### Point defects in crystals that contain fluorine: calculated substitution energy, change in volume per atom and distance to the site's neighbours

The table below lists the substitution energy, change in volume per atom and distance to the site's neighbours of 15 point defects in crystals that contain fluorine, which I calculated with MACE-MPA-0 in MACE.

| crystal | crystal structure | defect | substitution energy (eV) | change in volume (%) | mean distance to neighbours (Å) |
|---|---|---|---|---|---|
| BeF2 | P3_121 | B-doped, cell of 27 atoms | 4.0 | -0.20 | 1.426 |
| CaMgF4 | I4_1md | Al-doped, cell of 24 atoms | 2.6 | -5.60 | 1.881 |
| Cu2NF | P-4m2 | C-doped, cell of 32 atoms | 1.0 | -0.50 | 1.898 |
| NaAuF4 | I4/mcm | Mg-doped, cell of 24 atoms | -5.4 | -0.82 | 1.958 |
| InCuF4 | C2/m | Ti-doped, cell of 30 atoms | -3.3 | -1.09 | 1.979 |
| YScF6 | Fm-3m | Ti-doped, cell of 32 atoms | 3.3 | -7.22 | 1.995 |
| MgF2 | Imma | Zn-doped, cell of 24 atoms | 3.6 | 0.64 | 2.013 |
| KNb4O5F | P4/mmm | B-doped, cell of 33 atoms | 5.8 | 1.45 | 2.141 |
| LiAgF2 | I-42d | Cd-doped, cell of 32 atoms | 2.4 | 3.46 | 2.164 |
| LaLuF6 | P2/m | In-doped, cell of 32 atoms | 6.4 | -3.00 | 2.324 |
| CaCdF4 | R-3m | Au-doped, cell of 24 atoms | 10.0 | 1.27 | 2.453 |
| NaHF2 | R-3m | Pt-doped, cell of 32 atoms | 7.0 | 0.64 | 2.469 |
| PbF2 | fluorite | Ba-doped, cell of 24 atoms | -4.4 | 2.14 | 2.681 |
| K2MgZnF6 | Fm-3m | Na-doped, cell of 30 atoms | 0.6 | -0.99 | 2.861 |
| BaSrCl2F2 | Imma | S-doped, cell of 24 atoms | 2.6 | 0.05 | 3.223 |

Across these crystals, knowing the change in volume per atom told little about the substitution energy. In terms of substitution energy, Au-doped CaCdF4 was at the top with 10.0 eV and Mg-doped NaAuF4 at the bottom with -5.4 eV.

The defects were neutral, and their energies were for atoms exchanged with the pure elements.